Maximum atomic spin moment and maximum gap near the Fermi level in point defects in crystals that contain indium

For 10 point defects in crystals that contain indium, the maximum atomic spin moment and maximum gap near the Fermi level were calculated with PBE using VASP 6.6.1, and the results are collected in the following table. Structural relaxation was done separately, with PBEsol, before the properties were calculated.

| crystal | crystal structure | defect | max. spin moment of an atom (μB) | max. gap near the Fermi level (eV) |
|---|---|---|---|---|
| Al2In2AsP3 | Cm | As vacancy, +0.5% biaxial strain in the (001) plane, cell of 31 atoms | 0.152 | 1.020 |
| AlIn2Cu3O6 | C2/m | Cu vacancy (4-fold site), cell of 35 atoms | 0.155 | 0.874 |
| Al2GaInN4 | P-42m | Si-doped, cell of 32 atoms | 0.166 | 0.767 |
| InGaZnO4 | R3m | Zn vacancy, cell of 27 atoms | 0.386 | 1.482 |
| GaInCdO4 | R3m | In vacancy, cell of 27 atoms | 0.399 | 0.948 |
| Cs2LiInCl4 | P4mm | Te-doped, cell of 32 atoms | 0.426 | 2.352 |
| Sc2GaInO6 | R3 | Sc vacancy (site 1 of 2), cell of 39 atoms | 0.432 | 2.900 |
| ScNb2InO8 | P2 | F interstitial, cell of 25 atoms | 0.458 | 1.725 |
| AlInS3 | R3c | Ti-doped, cell of 30 atoms | 0.729 | 1.168 |
| AlInO3 | R3c | W-doped, cell of 40 atoms | 2.294 | 2.678 |

Among the crystals in the table, W-doped AlInO3 has the largest maximum atomic spin moment, at 2.294 μB, and the As vacancy in Al2In2AsP3 the smallest, at 0.152 μB. A larger maximum gap near the Fermi level usually goes together with a larger maximum atomic spin moment in this table.

A case that does not fit is that of Te-doped Cs2LiInCl4 and Ti-doped AlInS3. The maximum gap near the Fermi level is 2.352 eV for Te-doped Cs2LiInCl4 and 1.168 eV for Ti-doped AlInS3, and the maximum atomic spin moment is 0.426 μB and 0.729 μB, so the crystal with the larger maximum gap near the Fermi level here has the smaller maximum atomic spin moment. Likewise, the As vacancy in Al2In2AsP3 has a larger maximum gap near the Fermi level than Si-doped Al2GaInN4 (1.020 eV and 0.767 eV, respectively), and yet its maximum atomic spin moment is smaller, with 0.152 μB compared with 0.166 μB.